Each of the 15 films with (100) faces in the table has its surface energy and mean nearest-neighbour distance from a calculation with PET-OMat-S, run in UPET.

```
crystal          crystal structure    film  surface energy (J/m²)  mean nearest-neighbour distance (Å)
SnPb2Te2Se(100)               Imm2   8.9 Å                   0.19                                 2.94
LiGaSeS(100)                Pmn2_1   9.7 Å                   0.22                                 2.34
BaLi2Ga2(100)               I4/mmm   9.9 Å                   0.44                                 2.75
ScCu2PS2(100)               I4/mmm   5.5 Å                   0.56                                 2.30
ZrTiO4(100)                  I-4m2   5.8 Å                   0.69                                 1.91
FeTeS(100)                  Pmn2_1   5.4 Å                   0.75                                 2.23
MgTaNbO6(100)              P-42_1m   4.7 Å                   0.83                                 1.90
Sc3AlN4(100)                I4/mmm   6.6 Å                   1.08                                 2.12
MgCoO2(100)                 Pmn2_1   9.8 Å                   1.12                                 1.94
YTiGe(100)                  P4/nmm   4.0 Å                   1.37                                 2.71
Sc2AlN3(100)                Cmc2_1  10.6 Å                   1.39                                 1.97
ZnCu2(100)                  I4/mmm   3.9 Å                   1.48                                 2.50
CaCo2Si2(100)               I4/mmm   5.8 Å                   1.71                                 2.40
YScInN3(100)                  Imm2  10.0 Å                   1.97                                 2.18
Ru5Si3(100)                   Pbam   5.2 Å                   2.41                                 2.44
```

Sorting by mean nearest-neighbour distance leaves the surface energy without a recognisable pattern. BaLi2Ga2(100) and YTiGe(100) have nearly the same mean nearest-neighbour distance, 2.75 Å and 2.71 Å, but clearly different surface energies: 0.44 J/m² and 1.37 J/m². The mean nearest-neighbour distance ranges from 1.90 Å for MgTaNbO6(100) to 2.94 Å for SnPb2Te2Se(100).